The formation energy, density and mean nearest-neighbour distance of crystals that contain tellurium

Using PET-OMat-S as implemented in UPET 0.3.1, the formation energy, density and mean nearest-neighbour distance were computed for 9 crystals that contain tellurium. The table summarizes these values. The column for mean atomic mass comes from the chemical formula alone and not from the calculations.

| crystal | mean atomic mass (u) | formation energy (eV/atom) | density (g/cm³) | mean nearest-neighbour distance (Å) |
|---|---|---|---|---|
| LuTe (WC type) | 151.28 | −1.1224 | 9.025 | 3.056 |
| TaNbTe5 (Pm) | 130.27 | −0.0304 | 5.969 | 2.714 |
| InGeBiTe4 (I-4m2) | 129.55 | −0.0723 | 6.481 | 2.966 |
| CoCuTe4 (P2_1/c) | 105.48 | −0.1103 | 7.719 | 2.600 |
| Cd3Te2S (P3m1) | 104.08 | −0.4836 | 5.274 | 2.717 |
| FeTe2 (Pnnm) | 103.68 | −0.1838 | 8.096 | 2.553 |
| MnCrTe2 (R3m) | 90.53 | 0.0311 | 4.935 | 2.700 |
| ScNbGe2Te2 (P4mm) | 89.72 | −0.5899 | 7.059 | 2.839 |
| Na2Mg2TeC (Pmm2) | 39.03 | 0.0481 | 2.625 | 2.522 |

The values of formation energy span the interval between LuTe, at −1.1224 eV/atom, and Na2Mg2TeC, at 0.0481 eV/atom. In general, the formation energy is lower where the density is higher, with some exceptions. A case that does not fit is that of InGeBiTe4 and Cd3Te2S. The density is 6.481 g/cm³ for InGeBiTe4 and 5.274 g/cm³ for Cd3Te2S, and the formation energy is −0.0723 eV/atom and −0.4836 eV/atom, so the crystal with the higher density here has the higher formation energy.